# Calculated density, Poisson's ratio, maximum zone-centre phonon frequency without LO shift and longitudinal speed of sound of crystals of space group P-43m that contain sulfur

Here I report calculated density, Poisson's ratio, maximum zone-centre phonon frequency without LO shift and longitudinal speed of sound for 12 crystals of space group P-43m that contain sulfur. All values come from PBEsol calculations carried out in VASP.

```
crystal   density (g/cm³)  Poisson's ratio  max. phonon at Γ, no LO shift (cm⁻¹)  longitudinal speed of sound (km/s)
Mg3CdS4              2.82           0.3615                                340.37                               5.427
Mg3Ag2S4             3.53           0.3673                                329.49                               4.787
Zn4Se3S              5.10           0.3101                                287.63                               4.593
ZnCd3S4              4.73           0.3563                                298.21                               4.453
Cd4TeS3              5.18           0.3665                                264.77                               3.858
Cd4Se3S              5.46           0.3693                                260.28                               3.715
K4SnS4               2.50           0.2929                                328.91                               3.543
NbAg3S4              4.34           0.2889                                388.28                               3.370
Li3NbS4              1.85           0.2638                                482.88                               3.292
Hg4Se3S              7.91           0.3766                                234.48                               3.029
Li3TaS4              2.51           0.2605                                456.24                               2.840
Tl4SnS4              6.88           0.4348                                322.27                               2.236
```

Crystals with a higher density tend to have a higher Poisson's ratio as well. Compare Zn4Se3S and Mg3Ag2S4. The density of Zn4Se3S is higher (5.10 g/cm³ against 3.53 g/cm³), but its Poisson's ratio is lower (0.3101 against 0.3673), contrary to the tendency. NbAg3S4 and Mg3CdS4 form a further counterexample. Here NbAg3S4 has the higher density, 4.34 g/cm³ compared with 2.82 g/cm³ for Mg3CdS4, whereas its Poisson's ratio, 0.2889, is lower than the 0.3615 found for Mg3CdS4.